Below are volume per atom and formation energy for 13 crystals that contain tin, as obtained from calculations with AM05 in VASP. The column for mean atomic mass is computed from the formula alone.

```
crystal             mean atomic mass (u)  volume per atom (Å³)  formation energy (eV/atom)
Au2Sn (I4/mmm)                       171                 19.24                      -0.127
Ru2Os2GeSn3 (P1)                     126                 16.29                       0.100
Ru4GeSn3 (R3)                        104                 16.11                      -0.117
Nb3Sn (Pm-3n)                         99                 18.30                      -0.230
SnAs (rock salt)                      97                 23.32                      -0.081
GeSn (wurtzite)                       96                 28.89                       0.040
Cu5AgSn6 (P-3m1)                      95                 18.95                      -0.047
Cs4Sn4Br5Cl7 (Pm)                     83                 35.66                      -1.329
Ge3SnSe4 (C2/m)                       82                 22.78                      -0.275
Cd3Sn3B2C2 (P-6m2)                    74                 17.51                       0.938
Si3Ge4Sn (P-43m)                      62                 23.17                       0.063
LiNi3Cu3Sn (Amm2)                     62                 12.13                      -0.054
Li7Sn2 (Cmmm)                         32                 17.64                      -0.360
```

The formation energy ranges from -1.329 eV/atom for Cs4Sn4Br5Cl7 to 0.938 eV/atom for Cd3Sn3B2C2. Volume per atom and formation energy show no consistent connection in these data. The volume per atom of Cd3Sn3B2C2 (17.51 Å³) is close to that of Li7Sn2 (17.64 Å³), while their formation energies are 0.938 eV/atom and -0.360 eV/atom.